Calculated bulk modulus and longitudinal speed of sound for crystals that contain germanium

Here are calculated bulk modulus and longitudinal speed of sound for 9 crystals that contain germanium. The calculations were done with PBEsol in VASP.

```
crystal	bulk modulus (GPa)	longitudinal speed of sound (km/s)
Zn2GeSnN4 (Pc)	161	6.48
TiVGe2 (Pmm2)	149	5.87
Ni2SiGe (Pmm2)	170	5.54
Sr3Ga3Si2GeH3 (R3)	54	4.98
Hf4Ni4GeSn3 (P-43m)	144	4.91
Ge5Sn (I-4m2)	61	4.57
NaSrLiGeS4 (I-4)	40	4.52
Hg2GeSnAs4 (I-4)	58	3.65
GeSn2Se4 (C2/m)	47	3.43
```

Of all entries, Zn2GeSnN4 has the highest longitudinal speed of sound, at 6.48 km/s, and GeSn2Se4 has the lowest, at 3.43 km/s. As a rule, the higher the bulk modulus, the higher the longitudinal speed of sound, although the trend is not strict. One exception is Ge5Sn: its bulk modulus is higher than that of Sr3Ga3Si2GeH3 (61 GPa against 54 GPa), yet its longitudinal speed of sound is lower (4.57 km/s against 4.98 km/s).